**Crystals of space group Cmc2_1, volume per atom, band gap and formation energy**

Table of volume per atom, band gap and formation energy, calculated with r2SCAN+D3(BJ) in the unnamed code, covering 12 crystals of space group Cmc2_1. Unlike the other columns, the mean atomic mass follows from the formula alone.

```
crystal    volume per atom (Å³)  mean atomic mass (u)  band gap (eV)  formation energy (eV/atom)
B3Sb2P                     15.4                 51.15          1.110                      0.0806
AlGaO3                      9.8                 28.94          3.933                     -2.6126
PNF2                       13.4                 20.74          6.590                     -1.9478
Ge2N2O                     13.6                 37.85          3.455                     -0.6863
GaInO3                     12.3                 46.51          2.248                     -1.9197
AsNF2                      14.9                 31.73          3.824                     -1.0886
Ga2InN3                    12.5                 49.38          1.438                     -0.5043
Ag2SnSeS2                  25.1                 79.59          0.467                     -0.3262
Ge2As2O                    20.9                 62.22          0.921                     -0.3987
Al2InN3                    11.8                 35.13          2.803                     -1.1591
AlHO2                       7.9                 15.00          6.273                     -2.5233
GaInSeS2                   23.3                 65.53          1.956                     -0.8277
```

The largest volume per atom in the table is that of Ag2SnSeS2 (25.1 Å³), the smallest that of AlHO2 (7.9 Å³). Most crystals with a larger volume per atom have a higher mean atomic mass too, but the trend is not strict.

Compare PNF2 with Al2InN3: PNF2 has the larger volume per atom (13.4 Å³ against 11.8 Å³) but the lower mean atomic mass (20.74 u against 35.13 u). For the 3 entries that contain aluminium, the mean volume per atom comes to 9.8 Å³, against 16.8 Å³ for the others.